## The mean nearest-neighbour distance, minimum optical phonon frequency and maximum zone-centre phonon frequency without LO shift of crystals of space group R3m that contain antimony

We calculated the mean nearest-neighbour distance, minimum optical phonon frequency and maximum zone-centre phonon frequency without LO shift of 8 crystals of space group R3m that contain antimony with rev-vdW-DF2 in CP2K, and the results are listed below.

| crystal | mean nearest-neighbour distance (Å) | min. optical phonon at Γ (cm⁻¹) | max. phonon at Γ, no LO shift (cm⁻¹) |
|---|---|---|---|
| B2SbP | 2.044 | 150 | 746 |
| AlGaSbAs | 2.544 | 46 | 345 |
| GaInSbAs | 2.657 | 38 | 209 |
| InAlSb2 | 2.739 | 39 | 297 |
| GeSb2Se4 | 2.812 | 41 | 205 |
| GaGe2SbTe5 | 2.921 | 19 | 187 |
| Sb2Te2S | 2.962 | 47 | 197 |
| GeBiSbTe4 | 3.063 | 32 | 161 |

Of all the crystals in the table, GeBiSbTe4 has the largest mean nearest-neighbour distance at 3.063 Å, while B2SbP has the smallest mean nearest-neighbour distance at 2.044 Å. As a rule of thumb, the mean nearest-neighbour distance tends to be smaller where the maximum zone-centre phonon frequency without LO shift is higher. There are exceptions. Not all crystals follow this pattern. The maximum zone-centre phonon frequency without LO shift is higher for InAlSb2 (297 cm⁻¹) than for GaInSbAs (209 cm⁻¹), whereas the mean nearest-neighbour distance of InAlSb2 (2.739 Å) is larger than that of GaInSbAs (2.657 Å).